# Crystals that contain magnesium: Young's modulus, formation energy and volume per atom

Calculated with PET-MAD-S 1.6 in UPET 0.3.1, the Young's modulus, formation energy and volume per atom of 12 crystals that contain magnesium are set out below. Mean atomic masses are taken from the formulae and do not come from the calculations.

```
crystal      structure  Young's modulus (GPa)  formation energy (eV/atom)  volume per atom (Å³)  mean atomic mass (u)
K2CaMgF6         Fm-3m                   81.8                      -3.662                  14.7                 25.66
Mg5Cd3Se8         P222                   46.1                      -1.206                  27.2                 68.16
Mg2MoP2F         P-6m2                   84.9                      -1.156                  17.1                 37.58
MgZn2CdS4         P3m1                   62.0                      -1.111                  21.8                 49.46
MgZnCd2TeS3         Pm                   47.9                      -0.972                  25.4                 67.29
Mg2SiSnN4           Pc                  211.6                      -0.905                  12.3                 31.43
Ca2Mg4AsN3          Cm                  126.9                      -0.894                  15.6                 29.43
Mg3Zn5Te8           Cm                   45.8                      -0.761                  30.4                 88.79
Mg3SbAs           C2/m                   52.2                      -0.608                  23.7                 53.92
Mg3GaN           Pm-3m                  120.6                      -0.486                  15.5                 31.33
MgGa2As2          R-3m                   90.8                      -0.422                  21.2                 62.72
MgCuHg            Imma                   73.6                      -0.039                  17.7                 96.15
```

Where the Young's modulus is higher, the volume per atom is generally smaller. One departure from the tendency involves Ca2Mg4AsN3 and K2CaMgF6. Although Ca2Mg4AsN3 has the higher Young's modulus of the two, at 126.9 GPa against 81.8 GPa, its volume per atom of 15.6 Å³ is larger than the 14.7 Å³ of K2CaMgF6. The Young's modulus ranges from 45.8 GPa for Mg3Zn5Te8 to 211.6 GPa for Mg2SiSnN4.